Calculated formation energy and density for crystals of space group Pm-3m

For this comparison I took 13 crystals of space group Pm-3m and calculated their formation energy and density with PET-OMat-S, using UPET 0.3.1.

| crystal | formation energy (eV/atom) | density (g/cm³) |
|---|---|---|
| Mg4Se3S | -1.27 | 3.8 |
| Ti3AlN4 | -1.56 | 5.0 |
| Y4PN3 | -1.47 | 5.2 |
| BaCd3Se4 | -0.70 | 5.9 |
| La4Se3S | -2.02 | 6.2 |
| MnSn3Te4 | -0.19 | 6.2 |
| Al4Ni11Cu | -0.38 | 7.5 |
| CdPb3Se4 | -0.51 | 7.6 |
| Fe15Co | -0.01 | 8.1 |
| InNi3N | -0.10 | 8.8 |
| CdNi3N | -0.09 | 8.8 |
| MnPd2Sb | -0.28 | 9.4 |
| GaW3N | 0.12 | 15.1 |

- GaW3N has the highest density here (15.1 g/cm³), while Mg4Se3S sits at the other end with 3.8 g/cm³.
- Crystals with a higher formation energy mostly turn out to have a higher density as well.
- The tendency does not hold for Mg4Se3S compared with La4Se3S. Although the formation energy of Mg4Se3S is higher (-1.27 eV/atom against -2.02 eV/atom), its density, 3.8 g/cm³, is lower than the 6.2 g/cm³ of La4Se3S.
- Fe15Co and MnPd2Sb also go against the trend. With -0.01 eV/atom, the formation energy of Fe15Co is higher than the -0.28 eV/atom of MnPd2Sb, but its density is lower, at 8.1 g/cm³ compared with 9.4 g/cm³.